Listed here are 8 crystals of three elements together with their c-axis product of resistivity and mean free path, bulk modulus, shear modulus and Poisson's ratio, each obtained from a PBEsol calculation in the unnamed code.

```
crystal  structure  c-axis product of resistivity and mean free path (×10⁻¹⁶ Ω m²)  bulk modulus (GPa)  shear modulus (GPa)  Poisson's ratio
TiVSi       P4/nmm                                                           18.58               161.4                 55.1             0.35
HfWSi         P3m1                                                           33.86               165.3                 36.9             0.40
TaNbSi4     P4/mmm                                                           15.61               188.0                138.2             0.20
LaHfN2        R-3m                                                           15.48               197.9                126.7             0.24
NiRuSi2       P4mm                                                           14.30               215.5                 86.8             0.32
Hf2CO         R-3m                                                           28.70               224.6                121.5             0.27
TiAgIr2     P4/mmm                                                           13.18               252.9                119.1             0.30
Zr2VC3       P-3m1                                                           10.84               257.6                179.1             0.22
```

The c-axis product of resistivity and mean free path and the bulk modulus tend to move in opposite directions: a larger c-axis product of resistivity and mean free path usually comes with a lower bulk modulus. Not every pair follows the pattern. For Hf2CO and TaNbSi4, the c-axis products of resistivity and mean free path are 28.70 ×10⁻¹⁶ Ω m² and 15.61 ×10⁻¹⁶ Ω m², so Hf2CO has the larger c-axis product of resistivity and mean free path, yet the bulk moduli are 224.6 GPa and 188.0 GPa, and the bulk modulus of Hf2CO is the higher one. Of all entries, Zr2VC3 has the smallest c-axis product of resistivity and mean free path at 10.84 ×10⁻¹⁶ Ω m², and HfWSi the largest at 33.86 ×10⁻¹⁶ Ω m².